Here we list 19 crystals that contain barium together with their minimum direct gaps. The values are results of PW91 calculations that we run in FLEUR MaX-R8.1. All structures come from a prior relaxation with PBE. Unlike the other values, the mean atomic mass follows directly from the formula.

| crystal | minimum direct gap (eV) | mean atomic mass (u) |
|---|---|---|
| BaSrTi2O6 (P4/mmm) | 1.98 | 42 |
| BaTiO3 (R3m) | 3.05 | 47 |
| BaTiO3 (cubic perovskite) | 1.88 | 47 |
| Ba2TiSnO6 (P4/mmm) | 2.02 | 54 |
| Ba2TiSnO6 (Fm-3m) | 2.72 | 54 |
| BaZrO3 (cubic perovskite) | 3.41 | 55 |
| BaSrCl2F2 (Imma) | 5.68 | 56 |
| BaLaGaO4 (I4mm) | 3.25 | 59 |
| Ba2HfTiO6 (P4/mmm) | 1.94 | 60 |
| Ba2LuNbO6 (Fm-3m) | 3.03 | 64 |
| Ba2ZrHfO6 (P4/mmm) | 3.46 | 64 |
| BaSrHf2O6 (P4/mmm) | 3.88 | 68 |
| BaSn2PbO6 (P4/mmm) | 1.40 | 68 |
| BaSn2PbO6 (Amm2) | 1.32 | 68 |
| Ba2LaTaO6 (Fm-3m) | 3.55 | 69 |
| Ba2SrHf3O9 (P-3m1) | 3.82 | 69 |
| BaCu2PI (I4mm) | 0.68 | 84 |
| BaCd2P2 (P-3m1) | 0.72 | 85 |
| Ba2NaLiSb2 (P-62m) | 0.79 | 91 |

The table places BaSrCl2F2 at one end of the minimum direct gap range, with 5.68 eV, and BaCu2PI at the other, with 0.68 eV. In this table, mean atomic mass and minimum direct gap show no clear relation.